Results for crystals that contain nickel: degree of spin polarisation near the Fermi level, maximum atomic spin moment and density of states near the Fermi level

I calculated the degree of spin polarisation near the Fermi level, maximum atomic spin moment and density of states near the Fermi level of 9 crystals that contain nickel with LAK, using VASP 6.6.1, and the values are collected below. I used structures that had been relaxed beforehand with PBEsol. Unlike the other columns, the mean atomic mass follows directly from the formula.

<table>
<tr><th>crystal</th><th>degree of spin polarisation (%)</th><th>max. spin moment of an atom (μB)</th><th>DOS within 0.2 eV of the Fermi level (states/eV per atom)</th><th>mean atomic mass (u)</th></tr>
<tr><td>FeNi3 (R-3m)</td><td>68.9</td><td>2.865</td><td>0.8</td><td>57.98</td></tr>
<tr><td>Ni2Pt (P-3m1)</td><td>72.0</td><td>0.916</td><td>1.0</td><td>104.16</td></tr>
<tr><td>Fe3Ni (R-3m)</td><td>54.4</td><td>2.802</td><td>0.5</td><td>56.56</td></tr>
<tr><td>Co3Ni3Cu2 (P4mm)</td><td>58.9</td><td>1.983</td><td>0.6</td><td>60.00</td></tr>
<tr><td>MnNiPdPt (Pmmm)</td><td>25.7</td><td>3.926</td><td>0.4</td><td>103.78</td></tr>
<tr><td>NiCuCl4 (Cmmm)</td><td>50.2</td><td>1.483</td><td>0.6</td><td>44.01</td></tr>
<tr><td>Co3Ni2Cu3 (Pmm2)</td><td>56.5</td><td>1.987</td><td>0.6</td><td>60.60</td></tr>
<tr><td>Co3Ni3Pd (R3)</td><td>71.8</td><td>2.014</td><td>0.8</td><td>65.61</td></tr>
<tr><td>Co4NiGe (P-6m2)</td><td>60.9</td><td>1.982</td><td>0.9</td><td>61.18</td></tr>
</table>

The density of states near the Fermi level ranges from 0.4 states/eV per atom for MnNiPdPt to 1.0 states/eV per atom for Ni2Pt. Most crystals with a higher degree of spin polarisation near the Fermi level also have a higher density of states near the Fermi level. This does not hold for Co3Ni3Pd and Co4NiGe. With 71.8 % against 60.9 %, Co3Ni3Pd has the higher degree of spin polarisation near the Fermi level, yet its density of states near the Fermi level is lower: 0.8 states/eV per atom against 0.9 states/eV per atom.